**Calculated band gap, electron affinity and ionisation energy of films with (110) faces**

Table below has 8 films with (110) faces. Columns: band gap, electron affinity and ionisation energy. All values calculated with rev-vdW-DF2 in VASP 6.6.1. Crystal structures: relaxed with PBEsol first. The values here were calculated on those.

| crystal | crystal structure | film | band gap (eV) | electron affinity (eV) | ionisation energy (eV) |
|---|---|---|---|---|---|
| KH(110) | rock salt | 11.9 Å | 2.236 | 1.34 | 3.58 |
| ZnSe(110) | zinc blende | 10.0 Å | 1.728 | 4.07 | 5.80 |
| Si(110) | diamond | 5.8 Å, H-capped | 1.517 | 3.52 | 5.04 |
| YAl2N3(110) | Cmc2_1 | 5.0 Å | 1.498 | 2.23 | 3.73 |
| GaAs(110) | zinc blende | 8.0 Å | 0.934 | 4.16 | 5.10 |
| GaP(110) | – | 10 Å, P at the surface | 0.920 | 4.55 | 5.47 |
| Pb2TeS(110) | P4/mmm | 6.3 Å | 0.858 | 3.67 | 4.53 |
| ZnSnP2(110) | I-42d | 8.0 Å | 0.640 | 4.67 | 5.31 |

Where the ionisation energy is higher, the electron affinity is mostly larger as well. Compare ZnSe(110) and ZnSnP2(110). ZnSe(110) has the higher ionisation energy, 5.80 eV against 5.31 eV. But its electron affinity is smaller, 4.07 eV against 4.67 eV. The electron affinity of ZnSnP2(110) is the largest here, 4.67 eV. That of KH(110) is the smallest, 1.34 eV.